# Calculated density, electronic permittivity and mean nearest-neighbour distance of crystals that contain nitrogen

The following table holds calculated density, electronic permittivity and mean nearest-neighbour distance for 6 crystals that contain nitrogen. The calculations used PBEsol and were run in VASP.

| crystal | density (g/cm³) | electronic relative permittivity | mean nearest-neighbour distance (Å) |
|---|---|---|---|
| YScAlInN4 (Pmm2) | 5.91 | 8.6 | 2.18 |
| YAl2N3 (Immm) | 4.86 | 7.3 | 2.07 |
| Sc2AlN3 (I-4m2) | 3.40 | 6.3 | 2.01 |
| ScAl2InN4 (Pm) | 4.51 | 5.9 | 1.94 |
| Al2InBN4 (P-42m) | 4.78 | 5.9 | 1.77 |
| LiCSN (P6_3mc) | 1.33 | 2.6 | 1.48 |

Of the crystals in the table, YScAlInN4 has the highest density, 5.91 g/cm³, and LiCSN the lowest density, 1.33 g/cm³. As a tendency, the electronic permittivity is higher in those crystals whose density is higher. Compare Al2InBN4 and Sc2AlN3: the first has the higher density, 4.78 g/cm³ against 3.40 g/cm³, but its electronic permittivity is lower, 5.9 against 6.3.